**A table of calculated mean nearest-neighbour distance and layer spacing for sheets that contain gallium**

The table lists the mean nearest-neighbour distance and layer spacing of 11 sheets that contain gallium, calculated with PBE+D3(BJ) in Quantum ESPRESSO.

```
crystal                      form  mean nearest-neighbour distance (Å)  layer spacing (Å)
GaInO2         parallel, O over O                                 2.04               7.40
GaS                      2 layers                                 2.34               7.74
Ga2SeS     turned 180°, S over Se                                 2.41               8.45
GaInS2        parallel, S over Ga                                 2.45               7.92
GaIn3S4                  2 layers                                 2.46               7.99
GaSe                     4 layers                                 2.46               7.98
GaInSeS    turned 180°, Se over S                                 2.51               8.71
Ga2TeSe                  2 layers                                 2.51               7.91
GaTe                     2 layers                                 2.56               8.35
GaInSe2                  2 layers                                 2.57               8.13
GaSbTeSe2                2 layers                                 2.76               9.43
```

Of the crystals listed, GaSbTeSe2 had the largest mean nearest-neighbour distance (2.76 Å) and GaInO2 the smallest (2.04 Å). A larger layer spacing was, as a rule, accompanied by a larger mean nearest-neighbour distance. The comparison of Ga2SeS with Ga2TeSe ran counter to this: a layer spacing of 8.45 Å against 7.91 Å came with a mean nearest-neighbour distance of 2.41 Å against 2.51 Å, so the mean nearest-neighbour distance of Ga2SeS was smaller.